This brief covers 9 single layers that contain selenium. The net spin moment per atom and mean nearest-neighbour distance in the table come from my PBEsol calculations in GPAW.

| crystal | net moment per atom (μB) | mean nearest-neighbour distance (Å) |
|---|---|---|
| V2TeSe3 | 0.33 | 2.503 |
| HfVSe2S2 | 0.18 | 2.446 |
| CrMoGe2Se6 | 0.54 | 2.426 |
| Mn2P2Se5S | 0.90 | 2.246 |
| NiSe | 0.42 | 2.310 |
| TaCrSe4 | 0.41 | 2.496 |
| ZrVTe2Se2 | 0.22 | 2.604 |
| CrAsSe4 | 0.34 | 2.471 |
| MnPSe3 | 0.90 | 2.303 |

I see a tendency for a larger mean nearest-neighbour distance to go with a smaller net spin moment per atom. It is not without exceptions. V2TeSe3 and HfVSe2S2 do not fit the tendency. With 2.503 Å against 2.446 Å, V2TeSe3 has the larger mean nearest-neighbour distance, while its net spin moment per atom of 0.33 μB is larger than the 0.18 μB of HfVSe2S2.

The 3 crystals that contain vanadium have a mean net spin moment per atom of 0.24 μB. The others average 0.58 μB. NiSe and MnPSe3 share almost the same mean nearest-neighbour distance, at 2.310 Å and 2.303 Å, but their net spin moment per atom differs, 0.42 μB for NiSe and 0.90 μB for MnPSe3.